## Table of lattice parameter c and mean nearest-neighbour distance for crystals of the CdI2 type that contain nitrogen

This table holds calculated lattice parameter c and mean nearest-neighbour distance for 6 crystals of the CdI2 type that contain nitrogen. The method was PBEsol, run in VASP.

```
crystal,c (Å),mean nearest-neighbour distance (Å)
V2N,4.38,1.9776
Ti2N,4.75,2.0723
Mo2N,5.09,2.1260
Nb2N,4.80,2.1505
W2N,5.31,2.1595
Ta2N,4.82,2.1599
```

In mean nearest-neighbour distance, Ta2N leads the table with 2.1599 Å. V2N comes last with 1.9776 Å. In most pairs of crystals, the one with the larger mean nearest-neighbour distance also has the larger lattice parameter c. Nb2N and Mo2N break the tendency. With 2.1505 Å, the mean nearest-neighbour distance of Nb2N is larger than the 2.1260 Å of Mo2N. Its lattice parameter c, 4.80 Å, is smaller than the 5.09 Å of Mo2N. Going down a group changes one element in V2N 1.9776 Å, Nb2N 2.1505 Å, Ta2N 2.1599 Å. The mean nearest-neighbour distance increases at each step.